Calculated with r2SCAN in VASP 6.6.1, the Poisson's ratio, longitudinal speed of sound and shear modulus of 11 crystals of space group P4/mmm that contain platinum are collected in the table below.

```
crystal  Poisson's ratio  longitudinal speed of sound (km/s)  shear modulus (GPa)
TaPt               0.297                                 4.7                125.4
NiPt               0.311                                 4.8                101.3
MnPt               0.307                                 4.6                 81.4
NiPt2Sn            0.335                                 4.5                 78.1
PdPt               0.383                                 4.3                 58.8
AgPt               0.386                                 3.8                 42.8
Pt2SeS             0.382                                 4.1                 39.5
AuPt               0.420                                 3.6                 34.8
HgPt               0.400                                 3.4                 34.7
LaPt2Sn            0.409                                 3.4                 21.7
K2PtCl4            0.255                                 2.9                  9.2
```

As a rule, a higher shear modulus goes with a higher longitudinal speed of sound in this table, though not in every case. Against the tendency, TaPt has a higher shear modulus than NiPt (125.4 GPa against 101.3 GPa) and still a longitudinal speed of sound that is lower, 4.7 km/s against 4.8 km/s.